In this section we look at 9 point defects in crystals that contain lead, whose defect formation energy, maximum shift of a host atom and outward shift of the neighbours were calculated with PBE in the unnamed code and are given in the table below.

| crystal | crystal structure | defect | defect formation energy (eV) | max. shift of a host atom (Å) | mean outward shift of neighbours (Å) |
|---|---|---|---|---|---|
| GaHg2PtPb2 | R-3m | Pt vacancy, cell of 23 atoms | 0.89 | 0.38 | -0.06 |
| Ti6GaPb | P-6m2 | Pb-on-Ti antisite (site 2 of 2), cell of 24 atoms | 1.32 | 0.15 | 0.06 |
| SnPb6Se7 | I4/mmm | Se vacancy (site 2 of 4), cell of 27 atoms | 1.92 | 0.46 | -0.05 |
| CrPb2O5 | C2/m | Pb vacancy (3-fold site), cell of 31 atoms | 3.82 | 0.93 | 0.46 |
| CdPbTe2 | – | Te-on-Cd antisite, sheet, cell of 36 atoms | 1.28 | 0.51 | 0.26 |
| Pd3Pb2As | R-3m | As vacancy, cell of 23 atoms | 1.68 | 0.15 | 0.04 |
| GePb3C2 | P3m1 | Ge vacancy, cell of 23 atoms | -1.42 | 0.72 | -0.33 |
| ZrTiPb2O6 | Pmm2 | O vacancy (next to 1 Ti and 1 Zr), cell of 29 atoms | 4.94 | 0.30 | 0.07 |
| GePb2 | I-4m2 | Ge-on-Pb antisite (next to 2 Ge and 2 Pb), cell of 30 atoms | -0.90 | 0.23 | -0.22 |

On the whole, crystals with a higher defect formation energy also tend to have a larger outward shift of the neighbours, although the trend is not without exceptions. The tendency does not hold for the Se vacancy in SnPb6Se7 and the Te-on-Cd antisite in CdPbTe2. With a higher defect formation energy (1.92 eV against 1.28 eV), the Se vacancy in SnPb6Se7 still has a smaller outward shift of the neighbours (-0.05 Å against 0.26 Å).